Calculated substitution energy, distance to the site's neighbours and change in volume per atom for point defects in crystals that contain aluminium

This table holds substitution energy, distance to the site's neighbours and change in volume per atom of 8 point defects in crystals that contain aluminium, each computed with MACE-MPA-0+D3(BJ) using MACE.

| crystal | crystal structure | defect | substitution energy (eV) | mean distance to neighbours (Å) | change in volume (%) |
|---|---|---|---|---|---|
| Al2Ru | Fddd | Ir-doped, cell of 48 atoms | -0.4 | 2.6389 | -0.10 |
| Mg2Al2Se5 | P-3m1 | Zn-doped, cell of 36 atoms | 0.8 | 2.4716 | 0.93 |
| Al3GaIn2N6 | P3m1 | Se-doped, cell of 36 atoms | 1.3 | 2.4675 | 4.16 |
| Al7As6P | Imm2 | Ge-doped, cell of 28 atoms | 1.2 | 2.4321 | -0.44 |
| YScAl2N4 | R-3m | C-doped, cell of 32 atoms | 3.6 | 2.2218 | 1.15 |
| Al2O3 | R-3c | In-doped, cell of 40 atoms | 4.9 | 2.1173 | 3.18 |
| AlInCdO4 | R3m | Ga-doped, cell of 28 atoms | 2.6 | 1.9722 | 1.17 |
| Al3InO6 | R3 | Si-doped, cell of 40 atoms | 1.8 | 1.8346 | -0.25 |

The substitution energy tends to fall as the distance to the site's neighbours rises, with some exceptions. The comparison between C-doped YScAl2N4 and Si-doped Al3InO6 breaks the pattern. The distance to the site's neighbours is 2.2218 Å for C-doped YScAl2N4 and 1.8346 Å for Si-doped Al3InO6, but the substitution energy of C-doped YScAl2N4, 3.6 eV, is higher than the 1.8 eV found for Si-doped Al3InO6. The 3 crystals that contain oxygen have a mean distance to the site's neighbours of 1.9747 Å. The others average 2.4464 Å.